## Point defects in crystals that contain tin: maximum shift of a host atom, defect formation energy and density of states near the Fermi level

Listed are 14 point defects in crystals that contain tin with their maximum shift of a host atom, defect formation energy and density of states near the Fermi level, as calculated with r2SCAN in VASP 6.6.1.

| crystal | crystal structure | defect | max. shift of a host atom (Å) | defect formation energy (eV) | DOS within 0.4 eV of the Fermi level (states/eV per atom) |
|---|---|---|---|---|---|
| Mn2AlGaSn2 | P4mm | Sn-on-Ga antisite, cell of 24 atoms | 0.152 | 0.61 | 0.45 |
| Zr6AlSn | Pm-3 | Zr vacancy, cell of 31 atoms | 0.252 | 1.87 | 1.12 |
| Si7Ge3Sn2 | P3m1 | Ge vacancy (site 1 of 3), cell of 35 atoms | 0.604 | 3.42 | 0.15 |
| Nb3Sn | Pm-3n | Nb vacancy, cell of 31 atoms | 0.065 | 2.07 | 0.99 |
| Si2Sn | P3m1 | Sn vacancy (site 2 of 4), cell of 35 atoms | 0.761 | 2.88 | 0.20 |
| Zr3Sn | Pm-3n | Sn-on-Zr antisite, cell of 32 atoms | 0.119 | −0.79 | 1.10 |
| PtSn | NiAs type | Pt vacancy, cell of 31 atoms | 0.083 | 0.26 | 0.36 |
| Sn | diamond | Sn vacancy, cell of 31 atoms | 0.539 | 2.39 | 0.30 |
| Al3Sn | I4/mmm | Al vacancy (site 1 of 2), cell of 31 atoms | 0.334 | −0.33 | 0.45 |
| Ge5Sn | P3m1 | Ge vacancy (site 5 of 5), cell of 23 atoms | 0.294 | 1.61 | 0.21 |
| Si4GeSn3 | P-43m | Sn interstitial, cell of 33 atoms | 2.701 | 3.85 | 0.27 |
| CdSnAs2 | R-3m | As-on-Sn antisite, cell of 28 atoms | 0.094 | 0.62 | 0.49 |
| Si3Ge3SnC | Pmm2 | Sn-on-Si antisite (next to 2 C), cell of 32 atoms | 0.299 | 0.02 | 0.14 |
| Si2GeSnC2 | P3m1 | Si vacancy (4-fold site), cell of 23 atoms | 0.354 | 1.40 | 0.20 |

Of the crystals listed, the Sn interstitial in Si4GeSn3 has the largest maximum shift of a host atom (2.701 Å) and the Nb vacancy in Nb3Sn the smallest maximum shift of a host atom (0.065 Å). A larger maximum shift of a host atom generally goes with a lower density of states near the Fermi level in this set. Against this tendency, the Sn interstitial in Si4GeSn3 has a larger maximum shift of a host atom than the Sn-on-Si antisite in Si3Ge3SnC (2.701 Å against 0.299 Å) and still a higher density of states near the Fermi level (0.27 states/eV per atom against 0.14 states/eV per atom). The maximum shift of a host atom is larger for the Zr vacancy in Zr6AlSn (0.252 Å) than for the Pt vacancy in PtSn (0.083 Å), but the density of states near the Fermi level is higher for the Zr vacancy in Zr6AlSn (1.12 states/eV per atom) than for the Pt vacancy in PtSn (0.36 states/eV per atom), so this pair is another exception. Separating the 5 crystals that contain silicon gives a mean maximum shift of a host atom of 0.944 Å for them and 0.215 Å for the rest.